# Distance to the site's neighbours, change in volume per atom and density of states near the Fermi level of point defects in crystals that contain tin

Below are the distance to the site's neighbours, change in volume per atom and density of states near the Fermi level for 6 point defects in crystals that contain tin. All values were calculated with BEEF-vdW using VASP.

<table>
<tr><th>crystal</th><th>crystal structure</th><th>defect</th><th>mean distance to neighbours (Å)</th><th>change in volume (%)</th><th>DOS within 0.4 eV of the Fermi level (states/eV per atom)</th></tr>
<tr><td>Pt3Sn4</td><td>R-3m</td><td>25% Pb</td><td>3.01</td><td>3.509</td><td>0.40</td></tr>
<tr><td>InNi3Sn2</td><td>P6/mmm</td><td>Pb-doped, cell of 36 atoms</td><td>2.72</td><td>0.609</td><td>0.49</td></tr>
<tr><td>PtSn2</td><td>fluorite</td><td>Ni-doped, cell of 24 atoms</td><td>2.78</td><td>−1.306</td><td>0.41</td></tr>
<tr><td>V3Sn</td><td>Pm-3n</td><td>4.17% Mo</td><td>2.90</td><td>0.373</td><td>1.37</td></tr>
<tr><td>Pd9Sn2Bi</td><td>P4/mmm</td><td>Pb-doped, cell of 24 atoms</td><td>2.92</td><td>0.984</td><td>0.37</td></tr>
<tr><td>Pt2Sn3</td><td>P6_3/mmc</td><td>16.7% Ga</td><td>3.03</td><td>−3.646</td><td>0.36</td></tr>
</table>

A higher density of states near the Fermi level mostly goes with a smaller distance to the site's neighbours in this table. The tendency does not hold for Pt3Sn4 with 25% Pb and Pb-doped Pd9Sn2Bi: Pt3Sn4 with 25% Pb has the higher density of states near the Fermi level, 0.40 states/eV per atom against 0.37 states/eV per atom, but a larger distance to the site's neighbours, 3.01 Å against 2.92 Å. Splitting the table, the 3 crystals that contain platinum give a mean density of states near the Fermi level of 0.39 states/eV per atom and the remaining ones 0.74 states/eV per atom. Of all the crystals listed, V3Sn with 4.17% Mo has the highest density of states near the Fermi level (1.37 states/eV per atom) and Pt2Sn3 with 16.7% Ga the lowest (0.36 states/eV per atom).